**Density, band gap, formation energy and mean nearest-neighbour distance of crystals that contain lutetium**

For 16 crystals that contain lutetium, the density, band gap, formation energy and mean nearest-neighbour distance shown below come from calculations with r2SCAN, run in VASP.

| crystal | structure | density (g/cm³) | band gap (eV) | formation energy (eV/atom) | mean nearest-neighbour distance (Å) |
|---|---|---|---|---|---|
| LuYCl2F4 | I4/mmm | 3.52 | 6.23 | −3.77 | 2.25 |
| LuOF | R-3m | 9.32 | 5.69 | −4.16 | 2.27 |
| LuY2ScO6 | R3 | 5.60 | 4.83 | −3.80 | 2.16 |
| LuYO3 | P2_1/m | 8.00 | 4.83 | −3.94 | 2.20 |
| La2LuAlO6 | P4/mmm | 7.34 | 1.63 | −3.50 | 2.10 |
| LuTlSe2 | R-3m | 7.94 | 1.31 | −1.55 | 2.95 |
| LuAsS4 | I4_1/amd | 4.39 | 0.27 | −0.91 | 2.27 |
| LuYIn6 | P4/mmm | 8.17 | 0.00 | −0.48 | 3.23 |
| LuS | NiAs type | 8.75 | 0.00 | −2.03 | 2.71 |
| LuNi2 | cubic Laves | 11.25 | 0.00 | −0.47 | 2.62 |
| LuB4 | P4/mbm | 7.41 | 0.00 | −0.60 | 1.88 |
| LuTe | WC type | 9.05 | 0.00 | −1.28 | 3.05 |
| LaLuTi2O6 | I-42m | 7.17 | 0.00 | −3.43 | 2.08 |
| Lu3InC | Pm-3m | 10.00 | 0.00 | −0.73 | 2.58 |
| LuYB4C4 | P4/m | 5.91 | 0.00 | −0.56 | 1.74 |
| LuMgZn2 | Heusler | 7.40 | 0.00 | −0.34 | 2.89 |

By and large, the larger the band gap, the lower the formation energy. LuAsS4 and LaLuTi2O6 go against this tendency. LuAsS4 has the larger band gap (0.27 eV against 0.00 eV), yet its formation energy is higher than that of LaLuTi2O6: −0.91 eV/atom compared with −3.43 eV/atom. Not every crystal listed here is guaranteed to be makeable. Calculations of this kind cannot settle that, and some exist only on paper.